Data brief: band gaps of crystals with the wurtzite structure

This brief covers 17 crystals with the wurtzite structure. Their band gaps were calculated with PBE0@PBE, run in GPAW. The crystal structures had been relaxed beforehand with PBEsol. The mean atomic mass is not a calculated result but follows from the formula.

```
crystal,mean atomic mass (u),band gap (eV)
AlSb,74,2.25
MgS,28,5.19
LiCl,21,8.09
GaN,42,3.86
MgSe,52,4.26
BeS,21,5.26
CdTe,120,2.21
SnC,65,2.35
ZnS,49,4.22
LiI,67,6.15
CdS,72,2.87
GaP,50,2.83
MgO,20,5.79
InP,73,2.04
SiC,20,3.84
BN,12,7.24
ZnO,41,3.27
```

As a tendency, a larger band gap goes with a lower mean atomic mass. For LiI and SiC the order is different: LiI has the larger band gap (6.15 eV versus 3.84 eV), while its mean atomic mass (67 u) is higher than that of SiC (20 u). MgSe relative to ZnO is a further case. Its band gap is larger (4.26 eV and 3.27 eV respectively), whereas its mean atomic mass is higher (52 u and 41 u respectively). Values of band gap range from 2.04 eV for InP to 8.09 eV for LiCl.